# Computed ionisation energy, electron affinity and minimum direct gap for a set of films with (110) faces

The following table summarises calculated ionisation energy, electron affinity and minimum direct gap for 8 films with (110) faces, obtained with PBE0@PBE in GPAW 26.7.0. The geometries were taken from an earlier relaxation with PBEsol.

| crystal | crystal structure | film | ionisation energy (eV) | electron affinity (eV) | minimum direct gap (eV) |
|---|---|---|---|---|---|
| K2PtCl6(110) | Fm-3m | 3.4 Å | 8.334 | 3.85 | 4.49 |
| CdSe(110) | zinc blende | 8.6 Å | 6.643 | 3.75 | 2.90 |
| InAlN2(110) | I-42d | 5.0 Å | 6.290 | 3.78 | 2.58 |
| SiTe2(110) | I-42d | 20.0 Å | 6.171 | 4.00 | 2.36 |
| InAs(110) | – | 9 Å, As at the surface | 5.596 | 3.53 | 2.07 |
| SiGe(110) | zinc blende | 11.8 Å, H-capped | 5.143 | 2.93 | 2.21 |
| BaS(110) | rock salt | 11.4 Å | 4.770 | 1.46 | 3.32 |
| C(110) | diamond | 7.5 Å, H-capped | 4.106 | 0.51 | 3.60 |

In these crystals, a larger electron affinity generally goes along with a higher ionisation energy. The trend does not hold for every pair. For SiTe2(110) the electron affinity is 4.00 eV, larger than the 3.75 eV of CdSe(110), but the ionisation energy of SiTe2(110) is 6.171 eV, which is lower than the 6.643 eV found for CdSe(110). Comparing K2PtCl6(110) with InAlN2(110) is instructive here: their electron affinity differs only slightly, 3.85 eV against 3.78 eV, while their ionisation energy is clearly different, 8.334 eV against 6.290 eV.